This entry lists 6 crystals of space group Cmcm together with their maximum atomic spin moment, density of states near the Fermi level and degree of spin polarisation near the Fermi level, which I obtained from r2SCAN calculations in the unnamed code. The crystal structures were relaxed beforehand with PBEsol, not with the method used here. The mean atomic mass is not a result of the calculations. It follows directly from the formula.

```
crystal    max. spin moment of an atom (μB)  mean atomic mass (u)  DOS within 0.2 eV of the Fermi level (states/eV per atom)  degree of spin polarisation (%)
FeCo2                                  2.81                    58                                                      0.875                             72.4
CoCu3                                  1.87                    62                                                      0.635                             54.9
CsCuBrCl2                              0.56                    69                                                      0.595                             99.5
YMn2GeC                                1.72                    57                                                      0.413                             20.1
SrFeTeO                                3.09                    72                                                      0.328                              7.5
SrMnTeO                                3.30                    72                                                      0.262                             15.2
```

There is a tendency for the density of states near the Fermi level to be higher in crystals whose degree of spin polarisation near the Fermi level is higher, but it does not hold for every pair. An exception I find is CsCuBrCl2, whose degree of spin polarisation near the Fermi level (99.5 %) is higher than that of FeCo2 (72.4 %) while its density of states near the Fermi level (0.595 states/eV per atom) is lower than that of FeCo2 (0.875 states/eV per atom). CsCuBrCl2 has the highest degree of spin polarisation near the Fermi level in the table, 99.5 %, and SrFeTeO the lowest, 7.5 %.